Table of lattice parameter a and density for crystals of space group P2_1/c that contain tellurium

Each row is one of 6 crystals of space group P2_1/c that contain tellurium. The columns give the lattice parameter a and density. These are calculated values, obtained with PET-MAD-S 1.6 in UPET 0.3.1.

| crystal | a (Å) | density (g/cm³) |
|---|---|---|
| Ca2ZrHfTe6 | 7.31 | 5.9 |
| MgPdTe4 | 6.85 | 6.5 |
| Cd3TeO6 | 5.50 | 7.4 |
| Ag2Te | 8.02 | 8.2 |
| AgIrTe4 | 6.95 | 8.7 |
| PdPtTe4 | 6.70 | 9.0 |

The lattice parameter a does not follow the density in any clear way in these data. Among these crystals, the lattice parameter a of Ag2Te is largest, at 8.02 Å. The lattice parameter a of Cd3TeO6 is smallest, at 5.50 Å.